Calculated minimum optical phonon frequency and formation energy of crystals of four elements

Calculations with UPET at the PET-MAD-S 1.6 level have now been completed for 7 crystals of four elements, and the table gives their minimum optical phonon frequency and formation energy. The mean atomic mass is not a calculated result but follows from the formula.

```
crystal,mean atomic mass (u),min. optical phonon at Γ (cm⁻¹),formation energy (eV/atom)
TiSi4GeN8 (Pm),24.64,130.2,-1.130
Ge2BiSbTe5 (Cm),123.78,-89.0,-0.083
NaSr2CBr (P4mm),58.03,46.3,-0.390
In3Ag3BiSb (Pm),124.85,30.6,0.036
Ba2VBiN4 (P4mm),73.83,38.5,-0.578
Al5Ga3As4N4 (Cm),43.74,55.3,-0.287
GaIn2Sb2N (P3m1),92.81,36.5,0.095
```

In general, the mean atomic mass is lower where the minimum optical phonon frequency is higher, with some exceptions. For In3Ag3BiSb and Ge2BiSbTe5, things go the other way: In3Ag3BiSb leads in minimum optical phonon frequency with 30.6 cm⁻¹ against −89.0 cm⁻¹, but its mean atomic mass is higher, at 124.85 u compared with 123.78 u.

Ranked by minimum optical phonon frequency, TiSi4GeN8 stands at the top with 130.2 cm⁻¹ and Ge2BiSbTe5 at the bottom with −89.0 cm⁻¹. Of the crystals listed, 3 contain antimony. Their mean minimum optical phonon frequency is −7.3 cm⁻¹, while the remaining ones average 67.6 cm⁻¹. For the phonon frequencies listed here, any negative value denotes an imaginary frequency. Such a value means the structure, as set up, is not stable.